### Data set of crystals of space group Pmm2: formation energies

The table below gives formation energies for 8 crystals of space group Pmm2, calculated with PBE using Quantum ESPRESSO. The column with the mean atomic mass was not calculated. It is simply worked out from the chemical formula.

| crystal | mean atomic mass (u) | formation energy (eV/atom) |
|---|---|---|
| SiSn | 73 | 0.1626 |
| In2SbAs | 107 | -0.1628 |
| SiGe | 50 | 0.0256 |
| Zn3Ga2Pt3 | 115 | -0.3668 |
| Zr3Ti4NbSi8 | 49 | -0.4966 |
| InNi6Bi | 84 | 0.0406 |
| AlNi6Bi | 74 | -0.0979 |
| ZrCu6W | 82 | 0.1007 |

Within this set, there is no clear link between formation energy and mean atomic mass. SiSn has the highest formation energy in the table, at 0.1626 eV/atom. The lowest formation energy belongs to Zr3Ti4NbSi8, at -0.4966 eV/atom.